This section reports the band gap and volume per atom of 18 crystals that contain sulfur. The values were computed at the PBEsol level using SIESTA.

```
crystal	band gap (eV)	volume per atom (Å³)
AlCuSO (R3m)	0.000	12.20
Zr2SN2 (P6_3/mmc)	0.469	14.29
MnCuS2 (R-3m)	0.000	15.74
TiVW2S8 (Cmm2)	0.000	18.16
Cu4TeSeS2 (R3m)	0.000	19.60
Mg4Se3S (Pm-3m)	1.967	19.96
Zn6Cd2Se3S5 (P3m1)	0.884	22.05
ZnAg2SnS4 (I-4)	0.453	22.72
Zn3CdTeS3 (P3m1)	0.231	23.10
Y4MgZnS8 (F-43m)	1.021	23.54
GaAg2BiS4 (I-42m)	0.545	24.29
CdPbSeS (P4/mmm)	0.000	24.36
Mg2ZnHgSe2S2 (Amm2)	1.346	24.45
Zn2Cd2HgSe3S2 (Cm)	0.562	24.97
HgS (wurtzite)	0.000	25.98
Cd6Te3SeS2 (Cm)	0.541	29.95
HgPbS2 (P3m1)	0.841	29.96
Cs4Ge3S3 (Fmm2)	0.000	35.51
```

There is no discernible relation between the band gap and the volume per atom in these data. The 3 crystals that contain copper have a mean volume per atom of 15.85 Å³. For the others, the mean is 24.22 Å³.

Calculations with PBEsol usually give band gaps smaller than measured.